For 14 crystals of space group P3m1 that contain sulfur, the band gap and mean nearest-neighbour distance were calculated with LAK using VASP, and the results are collected below. The mean atomic mass was obtained from the formula of each crystal, not calculated.

```
crystal     mean atomic mass (u)  band gap (eV)  mean nearest-neighbour distance (Å)
Zn2SeS                        60            2.3                                 2.40
Zn3CdSe2S2                    66            2.1                                 2.43
Zn2Hg2SeS3                    88            0.7                                 2.48
MgCdS2                        50            2.7                                 2.49
MgZnSeS                       50            2.7                                 2.45
Cd2SeS                        84            1.4                                 2.62
Hg2SeS                       128            0.0                                 2.65
CdHg2S3                      102            0.4                                 2.60
Zn3HgSe2S2                    77            1.4                                 2.43
GaCuS2                        49            0.6                                 2.33
ZnPb3Se2S2                   114            1.4                                 2.70
ZnHg3Se2S2                   111            0.0                                 2.57
RbLiSO                        35            1.0                                 2.12
KLiSO                         24            0.8                                 2.08
```

The mean nearest-neighbour distance is largest for ZnPb3Se2S2, at 2.70 Å, and smallest for KLiSO, at 2.08 Å. Across the table, a higher mean atomic mass and a larger mean nearest-neighbour distance generally occur together. The trend does not hold for Zn3HgSe2S2 and MgCdS2, among others: Zn3HgSe2S2 has the higher mean atomic mass of the two (77 u against 50 u) but a smaller mean nearest-neighbour distance (2.43 Å against 2.49 Å). The mean nearest-neighbour distance increases steadily down the group: Zn2SeS 2.40 Å, Cd2SeS 2.62 Å, Hg2SeS 2.65 Å. These results do not establish that every crystal listed can be made. Some exist only as computed structures.